# Calculated density, Fermi velocity and lattice parameter a of crystals with the rock-salt structure

The table lists the density, Fermi velocity and lattice parameter a of 8 crystals with the rock-salt structure, as calculated with rSCAN in GPAW 26.7.0. Unlike the other columns, the mean atomic mass follows directly from the formula.

```
crystal	density (g/cm³)	mean atomic mass (u)	mean Fermi velocity (×10⁵ m/s)	a (Å)
CuO	7.1	40	4.7	4.2000
TiN	5.4	31	7.3	4.2335
CuS	5.5	48	7.7	4.8641
InAs	6.9	95	8.0	5.6788
CuSe	7.1	71	8.3	5.1095
GaAs	6.4	72	9.3	5.3283
CuTe	7.8	96	9.5	5.4598
TaN	15.3	97	9.9	4.3918
```

In general, the mean atomic mass is higher where the Fermi velocity is higher. An exception is found for TiN and CuO: the Fermi velocity of TiN is higher (7.3 ×10⁵ m/s against 4.7 ×10⁵ m/s), yet its mean atomic mass is lower (31 u against 40 u). Among the listed crystals, the Fermi velocity is highest for TaN, at 9.9 ×10⁵ m/s, and lowest for CuO, at 4.7 ×10⁵ m/s.